# Sheets that contain selenium and their calculated density of states near the Fermi level and work function

The density of states near the Fermi level and work function of 9 sheets that contain selenium were calculated with PBEsol, using CP2K, and are collected in the table. Before these calculations, all structures were relaxed with PBE+D3(BJ).

```
crystal	form	DOS within 0.2 eV of the Fermi level (states/eV per atom)	work function (eV)
NbSe2	2 layers	0.8	5.599
TaSe2	parallel, Se over Se	0.8	5.458
TaMoSe2S2	2 layers	0.6	5.715
TaWSe4	2 layers	0.5	5.348
HfVSe4	single layer	0.4	5.449
ReMoSe4	2 layers	0.4	4.191
TiSe2	4 layers	0.3	5.449
PtSe2	5 layers	0.2	4.762
TaSn3Se8	single layer	0.2	5.320
```

In most cases, the density of states near the Fermi level is higher where the work function is larger. TaSn3Se8 and ReMoSe4 depart from this tendency. TaSn3Se8 has the larger work function (5.320 eV against 4.191 eV), yet its density of states near the Fermi level (0.2 states/eV per atom) is lower than that of ReMoSe4 (0.4 states/eV per atom). For TaWSe4 and TaSn3Se8, the work function is almost the same (5.348 eV versus 5.320 eV), whereas the density of states near the Fermi level differs distinctly (0.5 states/eV per atom versus 0.2 states/eV per atom).